### Results for crystals of space group Cm: Debye temperature and maximum zone-centre phonon frequency without LO shift

Below are Debye temperature and maximum zone-centre phonon frequency without LO shift for 15 crystals of space group Cm, as obtained from calculations with SevenNet-l3i5 in SevenNet.

| crystal | elastic Debye temperature (K) | max. phonon at Γ, no LO shift (cm⁻¹) |
|---|---|---|
| ScAl3O6 | 729.63 | 778.5 |
| Ta3Nb4VN8 | 596.00 | 646.9 |
| TaNbAl2O8 | 539.33 | 918.4 |
| Y2SiGeO7 | 480.62 | 980.6 |
| Al3In2CuO8 | 468.04 | 686.5 |
| In2SiSnO7 | 396.42 | 1011.6 |
| Si4Ge3SnC2 | 348.31 | 807.9 |
| Zn3CdO4 | 327.27 | 508.3 |
| NbW2Mo2 | 283.98 | 210.5 |
| Ni3AgSn2Sb | 239.77 | 232.2 |
| SiGe3Sn2 | 233.96 | 339.9 |
| Cd2HgO3 | 181.96 | 426.8 |
| NaLiY2Te4 | 178.89 | 228.6 |
| Cd4TeSeS2 | 178.26 | 244.4 |
| MgZnHg3Te5 | 148.19 | 231.1 |

The maximum zone-centre phonon frequency without LO shift ranges from 210.5 cm⁻¹ for NbW2Mo2 to 1011.6 cm⁻¹ for In2SiSnO7. The data show a tendency for maximum zone-centre phonon frequency without LO shift to increase with Debye temperature: entries with a higher Debye temperature mostly have a higher maximum zone-centre phonon frequency without LO shift. ScAl3O6 and In2SiSnO7 do not follow this tendency. ScAl3O6 has the higher Debye temperature (729.63 K against 396.42 K), but its maximum zone-centre phonon frequency without LO shift is lower (778.5 cm⁻¹ against 1011.6 cm⁻¹).